For 9 crystals that contain aluminium, the formation energy and band gap given here were obtained from calculations with PBE, performed in CP2K.

| crystal | structure | formation energy (eV/atom) | band gap (eV) |
|---|---|---|---|
| AlGaIn4Sb3As3 | Cm | -0.1664 | 0.0 |
| AlGa3Sb3As | Amm2 | -0.2019 | 0.0 |
| Zn2AlGa2InO8 | Cm | -1.8317 | 1.5 |
| ZrHfAl4C5 | R3m | -0.4405 | 0.0 |
| AlGa4InN6 | P3m1 | -0.5022 | 1.0 |
| AlGa3Sb3As | Cm | -0.2158 | 0.0 |
| YAl2P | P6_222 | -0.3559 | 0.0 |
| ScAlInN3 | C2/m | -0.8147 | 2.3 |
| YAlN2 | P3m1 | -1.2375 | 1.7 |

The values of the formation energy span the interval between -1.8317 eV/atom, found for Zn2AlGa2InO8, and -0.1664 eV/atom, found for AlGaIn4Sb3As3. The formation energy and the band gap vary largely in opposite directions: a higher formation energy usually coincides with a smaller band gap. ScAlInN3 and Zn2AlGa2InO8 do not follow the tendency. The formation energy is -0.8147 eV/atom for ScAlInN3 and -1.8317 eV/atom for Zn2AlGa2InO8, so higher for ScAlInN3, while the band gap of ScAlInN3 (2.3 eV) is larger than that of Zn2AlGa2InO8 (1.5 eV). Among the crystals in the table, 3 contain antimony. Their mean formation energy is -0.1947 eV/atom, compared with -0.8638 eV/atom for the remainder.